Crystals that contain cadmium: density, transverse speed of sound and Grüneisen parameter

For 12 crystals that contain cadmium, the density, transverse speed of sound and Grüneisen parameter were calculated at the PBEsol level in VASP. The results are tabulated below. Unlike the other columns, the mean atomic mass came directly from the composition.

<table>
<tr><th>crystal</th><th>structure</th><th>density (g/cm³)</th><th>transverse speed of sound (km/s)</th><th>mean atomic mass (u)</th><th>Grüneisen parameter at 300 K</th></tr>
<tr><td>CaCdC2O6</td><td>R-3</td><td>3.8</td><td>2.9</td><td>27</td><td>0.86</td></tr>
<tr><td>CdCO3</td><td>R-3c</td><td>5.0</td><td>2.7</td><td>34</td><td>1.01</td></tr>
<tr><td>Be3CdTe4</td><td>P-43m</td><td>5.4</td><td>2.3</td><td>81</td><td>0.86</td></tr>
<tr><td>ZnCd3S4</td><td>P-43m</td><td>4.7</td><td>2.1</td><td>66</td><td>0.56</td></tr>
<tr><td>Zn3CdSe4</td><td>Cm</td><td>5.4</td><td>2.1</td><td>78</td><td>0.65</td></tr>
<tr><td>BeCd2Te2S</td><td>I-4m2</td><td>5.4</td><td>2.0</td><td>87</td><td>0.70</td></tr>
<tr><td>ZnCdO2</td><td>R3m</td><td>6.3</td><td>2.0</td><td>52</td><td>0.47</td></tr>
<tr><td>MgCdSe2</td><td>P3m1</td><td>4.5</td><td>1.8</td><td>74</td><td>0.37</td></tr>
<tr><td>Cd4TeS3</td><td>P-43m</td><td>5.2</td><td>1.8</td><td>84</td><td>0.50</td></tr>
<tr><td>ZnCdTe2</td><td>P-4m2</td><td>5.8</td><td>1.8</td><td>108</td><td>0.73</td></tr>
<tr><td>Cd2SeS</td><td>Cm</td><td>5.3</td><td>1.7</td><td>84</td><td>0.33</td></tr>
<tr><td>CdHgS2</td><td>Cm</td><td>6.2</td><td>1.6</td><td>94</td><td>0.28</td></tr>
</table>

- As a rule, where the transverse speed of sound was higher, the Grüneisen parameter was larger too.
- Against the tendency, ZnCd3S4 shows a higher transverse speed of sound than ZnCdTe2 (2.1 km/s vs. 1.8 km/s), while its Grüneisen parameter is smaller (0.56 vs. 0.73).
- The transverse speed of sound was highest for CaCdC2O6 (2.9 km/s) and lowest for CdHgS2 (1.6 km/s).
- Averaged over the 3 crystals that contain oxygen, the transverse speed of sound was 2.5 km/s. For the rest it was 1.9 km/s.